## Nitrogen-doped crystals that contain oxygen compared by maximum atomic spin moment and gap between filled and empty levels

For 6 nitrogen-doped crystals that contain oxygen, we calculated maximum atomic spin moment and gap between filled and empty levels with SCAN, using VASP. The results are given in the following table. Before these calculations, all structures were relaxed with r2SCAN.

```
crystal    crystal structure                     defect  max. spin moment of an atom (μB)  gap between filled and empty levels (eV)
LiBO2                 P2_1/c  N-doped, cell of 32 atoms                             0.614                                      2.34
GeSnO4                  P2/c  N-doped, cell of 24 atoms                             0.634                                      2.16
SiGe3O8                 Cmmm  N-doped, cell of 24 atoms                             0.628                                      1.77
Zr2HfTiO8               Cmmm  N-doped, cell of 24 atoms                             0.538                                      1.25
BiSbO4                  Cmmm  N-doped, cell of 24 atoms                             0.295                                      0.00
WO3                ReO3 type  N-doped, cell of 32 atoms                             0.589                                      0.00
```

Among these crystals, N-doped GeSnO4 has the largest maximum atomic spin moment (0.634 μB), while N-doped BiSbO4 has the smallest (0.295 μB). The maximum atomic spin moment and the gap between filled and empty levels tend to rise together: a larger maximum atomic spin moment usually comes with a larger gap between filled and empty levels. Against this trend, N-doped GeSnO4 has a larger maximum atomic spin moment than N-doped LiBO2 (0.634 μB versus 0.614 μB), and still the gap between filled and empty levels of N-doped GeSnO4 is smaller: 2.16 eV against 2.34 eV.